This table holds the Fermi velocity and density of states near the Fermi level that I calculated for 9 crystals of space group R-3m. The calculations were done with vdW-DF-C09 in SIESTA. The mean atomic mass is given by the formula and was not part of the calculations.

```
crystal  mean Fermi velocity (×10⁵ m/s)  DOS within 0.2 eV of the Fermi level (states/eV per atom)  mean atomic mass (u)
GaHgSe2                           11.92                                                       0.19                 107.1
GaInSe2                            5.72                                                       0.28                  85.6
MgZnTe2                            4.30                                                       0.23                  86.2
PtRh                               4.28                                                       1.68                 149.0
CaSi2                              4.16                                                       0.23                  32.1
TaAgP2                             4.05                                                       0.34                  87.7
NbAgP2                             3.59                                                       0.37                  65.7
LiVO2                              2.85                                                       0.53                  22.5
ScCl                               0.95                                                       1.72                  40.2
```

In most cases a higher density of states near the Fermi level goes along with a lower Fermi velocity. PtRh and TaAgP2 are an exception. PtRh has the higher density of states near the Fermi level (1.68 states/eV per atom against 0.34 states/eV per atom). Yet its Fermi velocity is higher, at 4.28 ×10⁵ m/s against 4.05 ×10⁵ m/s. The highest Fermi velocity in the table belongs to GaHgSe2 (11.92 ×10⁵ m/s), the lowest to ScCl (0.95 ×10⁵ m/s).